Computed values of elastic constant C11, Poisson's ratio and lattice parameter a for crystals with the cubic Laves structure

For this report, the elastic constant C11, Poisson's ratio and lattice parameter a of 9 crystals with the cubic Laves structure were calculated with MACE-MPA-0 using MACE, and the results are collected in the following table.

<table>
<tr><th>crystal</th><th>C11 (GPa)</th><th>Poisson's ratio</th><th>a (Å)</th></tr>
<tr><td>ZrCo2</td><td>215</td><td>0.38</td><td>6.933</td></tr>
<tr><td>KBi2</td><td>36</td><td>0.36</td><td>9.597</td></tr>
<tr><td>CsBi2</td><td>50</td><td>0.33</td><td>9.798</td></tr>
<tr><td>Co2Mo</td><td>312</td><td>0.30</td><td>6.610</td></tr>
<tr><td>CsP2</td><td>123</td><td>0.29</td><td>8.346</td></tr>
<tr><td>CaAl2</td><td>110</td><td>0.21</td><td>7.980</td></tr>
<tr><td>SrAl2</td><td>93</td><td>0.20</td><td>8.273</td></tr>
<tr><td>ErAl2</td><td>162</td><td>0.20</td><td>7.835</td></tr>
<tr><td>BaAl2</td><td>81</td><td>0.15</td><td>8.530</td></tr>
</table>

At 0.38, the Poisson's ratio of ZrCo2 is the highest in the table, whereas BaAl2 has the lowest Poisson's ratio, with 0.15. There is no clear link between the Poisson's ratio and the elastic constant C11 in the data collected here. In the series CaAl2 0.21, SrAl2 0.20, BaAl2 0.15, only one element changes as it moves down a group of the periodic table, and the Poisson's ratio falls at each step.